Calculated formation energy, volume per atom, band gap on the k-point mesh and net spin moment per atom of crystals of space group R-3m

For 13 crystals of space group R-3m, the formation energy, volume per atom, band gap on the k-point mesh and net spin moment per atom were computed at the PBE+U level with VASP. The results are collected in the table. A gap below 0.1 eV counts as zero.

| crystal | formation energy (eV/atom) | volume per atom (Å³) | gap on the k-point mesh (eV) | net moment per atom (μB) |
|---|---|---|---|---|
| Gd2Al6PtSi4 | −0.52 | 19.82 | 0.00 | 1.10 |
| Li2Mn3CuO8 | −1.86 | 10.31 | 0.00 | 0.72 |
| Li4Co3WO8 | −1.92 | 9.65 | 2.04 | 0.56 |
| GdCd2Co9 | 0.04 | 13.91 | 0.00 | 0.52 |
| V3NiAg2O8 | −1.77 | 12.03 | 0.91 | 0.36 |
| KCo2O3 | −1.37 | 14.63 | 0.24 | 0.33 |
| Cs4CaNi3F12 | −2.92 | 17.47 | 5.73 | 0.30 |
| MnCo6O8 | −1.41 | 10.32 | 1.83 | 0.20 |
| NiOs2O6 | −1.22 | 12.68 | 0.00 | 0.14 |
| Y4V3SnO14 | −3.19 | 12.09 | 1.48 | 0.14 |
| CaTa2V2O11 | −2.99 | 14.87 | 2.67 | 0.00 |
| Li2Co3SbO8 | −1.76 | 10.01 | 2.14 | 0.00 |
| Sr2VTeO6 | −2.42 | 14.07 | 0.34 | 0.00 |

Of all entries, the formation energy is highest for GdCd2Co9 (0.04 eV/atom) and lowest for Y4V3SnO14 (−3.19 eV/atom). Crystals with a higher formation energy tend to have a smaller band gap on the k-point mesh. An exception is formed by Li2Co3SbO8 and Sr2VTeO6: the formation energy of Li2Co3SbO8 (−1.76 eV/atom) is higher than that of Sr2VTeO6 (−2.42 eV/atom), yet its band gap on the k-point mesh (2.14 eV) is larger than that of Sr2VTeO6 (0.34 eV). A mean formation energy of −2.59 eV/atom is found for the 4 crystals that contain vanadium, compared with −1.44 eV/atom for the remainder.